### Formation energy, elastic constant C11 and elastic constant C44 of crystals of space group P3m1

The formation energy, elastic constant C11 and elastic constant C44 of 10 crystals of space group P3m1 were calculated with PET-OMat-S. The program was UPET. The results are in the table.

```
crystal     formation energy (eV/atom)  C11 (GPa)  C44 (GPa)
Hg6Se5S                        −0.1778      62.28      13.15
ZnHgTeSe                       −0.3216      59.47      14.39
Mg4Se3S                        −1.2913      70.68      14.79
GaCuAg                          0.0259     114.32      21.09
In2Ni2Au                       −0.1517     146.22      30.36
AlCuPt                         −0.3626     192.80      53.81
NiPd2PtSi2                     −0.5459     262.88      61.96
GaBN2                          −0.4633     354.14     124.19
Si4GeC5                        −0.1243     460.37     148.36
HfTaAlN3                       −1.2524     385.88     157.44
```

Sort the crystals by elastic constant C44. The formation energy then rises and falls without a clear trend. The calculations say nothing about whether each crystal can actually be made. Some of them exist only on paper.